Crystals of three elements: longitudinal speed of sound and minimum optical phonon frequency

Below are the longitudinal speed of sound and minimum optical phonon frequency of 12 crystals of three elements. All values were calculated with PET-MAD-S 1.6 using UPET 0.3.1.

```
crystal	longitudinal speed of sound (km/s)	min. optical phonon at Γ (cm⁻¹)
TiVSi4 (Amm2)	7.882	173
ZrTiSi2 (Pmn2_1)	7.133	154
Zr2HfN3 (I4/mmm)	6.493	117
TiTaSi2 (R-3m)	5.433	171
NbW2Mo2 (Fmmm)	4.839	66
Al5In3Sb8 (P3m1)	4.112	21
Pb5Te2S3 (R-3m)	3.240	27
K3SI (R3)	3.109	42
KGeI3 (cubic perovskite)	2.887	-85
In8CuAu (C222)	2.833	28
InAuSn2 (P4/mmm)	2.763	-31
TlCdI3 (Cmcm)	2.236	26
```

Minimum optical phonon frequency ranges from -85 cm⁻¹ for KGeI3 to 173 cm⁻¹ for TiVSi4. Minimum optical phonon frequency and longitudinal speed of sound tend to rise together here: a higher longitudinal speed of sound mostly comes with a higher minimum optical phonon frequency. Against the tendency, Al5In3Sb8 has a higher longitudinal speed of sound than In8CuAu (4.112 km/s against 2.833 km/s) and still a minimum optical phonon frequency that is lower, 21 cm⁻¹ against 28 cm⁻¹. Averaged over the 3 crystals that contain silicon, the minimum optical phonon frequency is 166 cm⁻¹. For the rest it is 23 cm⁻¹. Close in longitudinal speed of sound (2.887 km/s and 2.833 km/s), KGeI3 and In8CuAu are clearly apart in minimum optical phonon frequency (-85 cm⁻¹ and 28 cm⁻¹). Negative entries in the frequency table below should be read as imaginary frequencies. Where they occur, the structure is not stable in this form.